For 11 crystals that contain oxygen, I calculated the band gap and density with r2SCAN+rVV10 in VASP 6.6.1. The results are in the table below. I should add that the mean atomic mass comes from the formula, not from the calculations.

| crystal | structure | band gap (eV) | mean atomic mass (u) | density (g/cm³) |
|---|---|---|---|---|
| TiBrO | Pmmn | 0.00 | 47.92 | 4.4 |
| Cr2SCl2O | Pmm2 | 0.95 | 37.16 | 3.4 |
| HgO | P3_121 | 1.34 | 108.29 | 11.2 |
| PbO | wurtzite | 1.81 | 111.60 | 8.8 |
| Hf3TiO8 | Pm-3m | 1.98 | 59.28 | 9.6 |
| SnPbO3 | R3m | 2.09 | 74.78 | 9.1 |
| CdH2O2 | P-3m1 | 2.18 | 29.28 | 5.0 |
| BaCaTi2O6 | P4mm | 2.26 | 36.91 | 5.1 |
| GaInO3 | Pnma | 2.49 | 46.51 | 7.4 |
| CaTiO3 | R3m | 2.57 | 27.19 | 3.9 |
| Si2CO2 | I-4m2 | 3.19 | 20.04 | 3.2 |

The density and the mean atomic mass tend to rise together: crystals with a higher density mostly show a higher mean atomic mass. This does not hold for Hf3TiO8 and PbO. The density of Hf3TiO8 is higher, at 9.6 g/cm³ against 8.8 g/cm³, but its mean atomic mass is lower, at 59.28 u against 111.60 u. PbO is less dense than Hf3TiO8 even though its atoms are heavier. The reason is that they take up more room, with a volume per atom of 21.10 Å³ against 10.25 Å³. Another exception is CdH2O2, whose density of 5.0 g/cm³ is higher than that of Cr2SCl2O (3.4 g/cm³), while its mean atomic mass (29.28 u) is nonetheless lower than the value for Cr2SCl2O (37.16 u). The lower density of Cr2SCl2O compared with CdH2O2 comes from the space its atoms occupy. Each takes up 18.12 Å³ on average, against 9.71 Å³, and this outweighs their greater mass. At 11.2 g/cm³, the density of HgO is the highest in the table. That of Si2CO2, at 3.2 g/cm³, is the lowest.